FLEUR MaX-R8.1 calculations at the PBEsol level provide the density of states near the Fermi level and Fermi velocity listed here for 11 crystals of two elements. All calculations start from structures relaxed with PBE. No calculation is involved in the mean atomic mass, which is taken from the formula.

```
crystal,structure,DOS within 0.2 eV of the Fermi level (states/eV per atom),mean Fermi velocity (×10⁵ m/s),mean atomic mass (u)
LaNd,R-3m,7.86,0.695,142
Li3Fe,Cu3Au type,1.35,1.854,19
RhRu,C2/m,1.17,4.988,102
IrRu2,Immm,1.00,5.658,131
VSe,NiAs type,0.85,2.239,65
Cu2Ir,CdI2 type,0.70,4.289,106
LaGa2,P6/mmm,0.55,4.691,93
AlRh,C2/m,0.51,5.028,65
TaC2,P6/mmm,0.46,7.690,68
VB2,P6/mmm,0.41,4.854,24
AgPb,CsCl type,0.37,10.758,158
```

- In most cases, the crystals whose density of states near the Fermi level is higher have a lower Fermi velocity.
- Compared with Cu2Ir, RhRu has the higher density of states near the Fermi level (1.17 states/eV per atom against 0.70 states/eV per atom), yet its Fermi velocity, at 4.988 ×10⁵ m/s against 4.289 ×10⁵ m/s, is higher.
- Another such case involves IrRu2 and LaGa2. Although the density of states near the Fermi level of IrRu2 (1.00 states/eV per atom) is higher than that of LaGa2 (0.55 states/eV per atom), the Fermi velocity of IrRu2 is higher, at 5.658 ×10⁵ m/s compared with 4.691 ×10⁵ m/s.
- The highest density of states near the Fermi level in the table belongs to LaNd (7.86 states/eV per atom), the lowest to AgPb (0.37 states/eV per atom).